**Lattice parameter c, band gap and mean nearest-neighbour distance of crystals of space group Cc**

The values in the table were obtained from PBE+D3(BJ) calculations in CP2K and cover the lattice parameter c, band gap and mean nearest-neighbour distance of 10 crystals of space group Cc. Unlike the other columns, the mean atomic mass did not come from the calculations. It followed directly from the formula.

```
crystal    c (Å)  mean atomic mass (u)  band gap (eV)  mean nearest-neighbour distance (Å)
AlAgSeS   6.6543                  61.5            1.6                                2.353
Ga2Se3    6.6781                  75.3            1.0                                2.409
Cu2GeSe3  6.8592                  72.8            0.0                                2.391
Al2S3     6.9547                  30.0            2.8                                2.222
In5AsP3N  7.0286                  75.6            0.0                                2.423
Ga2S3     7.0309                  47.1            1.7                                2.262
In2S3     7.3878                  65.2            1.4                                2.477
Cd3Se2S   7.3975                  87.9            0.7                                2.581
Cd2SeS    8.1497                  84.0            0.8                                2.582
SrSeS     8.5811                  66.2            0.8                                2.559
```

Of the crystals in the table, Cd2SeS had the largest mean nearest-neighbour distance, at 2.582 Å, and Al2S3 the smallest mean nearest-neighbour distance, at 2.222 Å. Crystals with a higher mean atomic mass mostly had a larger mean nearest-neighbour distance as well. Ga2Se3 did not follow this tendency. Its mean atomic mass was higher than that of In2S3 (75.3 u against 65.2 u), yet its mean nearest-neighbour distance was smaller, at 2.409 Å against 2.477 Å. Along the series Al2S3 2.222 Å, Ga2S3 2.262 Å, In2S3 2.477 Å, in which one element moved down its group while the rest stayed the same, every step raised the mean nearest-neighbour distance.